## Computed density and maximum zone-centre phonon frequency without LO shift for crystals of space group R3m

For 8 crystals of space group R3m, the density and maximum zone-centre phonon frequency without LO shift were calculated in GPAW 26.7.0 with r2SCAN, and the table collects the results.

| crystal | density (g/cm³) | max. phonon at Γ, no LO shift (cm⁻¹) |
|---|---|---|
| GaInAs2 | 5.415 | 253 |
| AlInSbP | 4.468 | 414 |
| Zn2TeS | 5.082 | 299 |
| AlInAs2 | 4.744 | 354 |
| SnPbSeS | 6.697 | 190 |
| NaBiPI | 5.452 | 265 |
| ZnHgSe2 | 6.765 | 210 |
| ZnInAsSe | 5.394 | 235 |

Where the maximum zone-centre phonon frequency without LO shift was higher, the density was usually lower. A counterexample was NaBiPI compared with ZnInAsSe. Its maximum zone-centre phonon frequency without LO shift of 265 cm⁻¹ exceeded the 235 cm⁻¹ of ZnInAsSe, but its density of 5.452 g/cm³ was higher than the 5.394 g/cm³ of ZnInAsSe.